## C-axis Drude plasma energy and shear modulus of crystals that contain nitrogen

What follows are the calculated c-axis Drude plasma energy and shear modulus of 16 crystals that contain nitrogen. The method was PBEsol, and the program was the unnamed code.

<table>
<tr><th>crystal</th><th>structure</th><th>c-axis Drude plasma energy (eV)</th><th>shear modulus (GPa)</th></tr>
<tr><td>Hf2TaC2N</td><td>P-3m1</td><td>4.79</td><td>202.67</td></tr>
<tr><td>VN</td><td>WC type</td><td>1.66</td><td>281.39</td></tr>
<tr><td>Zr2RuN3</td><td>P-3m1</td><td>5.51</td><td>169.41</td></tr>
<tr><td>HfNbVN3</td><td>I4mm</td><td>1.24</td><td>110.24</td></tr>
<tr><td>VW2N3</td><td>P-6m2</td><td>5.96</td><td>219.60</td></tr>
<tr><td>Hf2TaC2N</td><td>P3m1</td><td>4.98</td><td>193.00</td></tr>
<tr><td>HfTiCN</td><td>P4/mmm</td><td>6.10</td><td>200.65</td></tr>
<tr><td>NbN</td><td>WC type</td><td>1.40</td><td>227.71</td></tr>
<tr><td>Nb2MoCN2</td><td>I4/mmm</td><td>6.84</td><td>153.71</td></tr>
<tr><td>Ti2VC2N</td><td>I4mm</td><td>4.28</td><td>211.64</td></tr>
<tr><td>Ta2V2CN</td><td>P3m1</td><td>4.35</td><td>131.19</td></tr>
<tr><td>Ti2SiN</td><td>R3m</td><td>2.12</td><td>124.28</td></tr>
<tr><td>TaRuN</td><td>P4/nmm</td><td>2.40</td><td>170.26</td></tr>
<tr><td>HfTaVN3</td><td>P-6</td><td>3.59</td><td>156.52</td></tr>
<tr><td>VMo2N3</td><td>R32</td><td>6.70</td><td>229.13</td></tr>
<tr><td>TaVN</td><td>P4/nmm</td><td>3.15</td><td>166.43</td></tr>
</table>

The c-axis Drude plasma energy spans a range from 1.24 eV for HfNbVN3 to 6.84 eV for Nb2MoCN2. The shear modulus and the c-axis Drude plasma energy do not follow each other in any obvious way. The shear modulus of Zr2RuN3 is 169.41 GPa, and that of TaRuN is 170.26 GPa. These are nearly the same. The c-axis Drude plasma energy, 5.51 eV against 2.40 eV, is clearly not.